The entries in the table are the volume per atom, elastic constant C44, elastic constant C11 and Poisson's ratio of 12 crystals of space group R-3c, computed with PBEsol in GPAW 26.7.0.

| crystal | volume per atom (Å³) | C44 (GPa) | C11 (GPa) | Poisson's ratio |
|---|---|---|---|---|
| AlBO3 | 7.99 | 113 | 504.1 | 0.2324 |
| ZrHgS3 | 22.11 | 28 | 147.8 | 0.3614 |
| CdSe3C | 22.72 | 12 | 85.2 | 0.3571 |
| LuBSe3 | 23.61 | 27 | 112.5 | 0.3232 |
| GaF3 | 11.82 | 67 | 88.0 | 0.1130 |
| CdCS3 | 19.49 | 16 | 103.9 | 0.3460 |
| ZnSiO3 | 10.60 | 29 | 252.2 | 0.3499 |
| NbAl5 | 16.09 | 100 | 202.2 | 0.1915 |
| LuBO3 | 11.22 | 69 | 296.6 | 0.3153 |
| CdGeO3 | 10.39 | 80 | 376.8 | 0.2964 |
| InF3 | 14.96 | 35 | 37.6 | 0.0841 |
| AlF3 | 11.05 | 73 | 106.4 | −0.0177 |

Of the crystals listed, LuBSe3 has the largest volume per atom, 23.61 Å³, and AlBO3 the smallest, 7.99 Å³. As a rule, though not always, a crystal with a larger volume per atom has a lower elastic constant C44. NbAl5 and ZnSiO3 go against this trend. NbAl5 has the larger volume per atom of the two (16.09 Å³ against 10.60 Å³), yet its elastic constant C44, 100 GPa, is higher than that of ZnSiO3, 29 GPa. Averaged over the 4 crystals that contain oxygen, the volume per atom is 10.05 Å³. For the remaining crystals the mean is 17.73 Å³.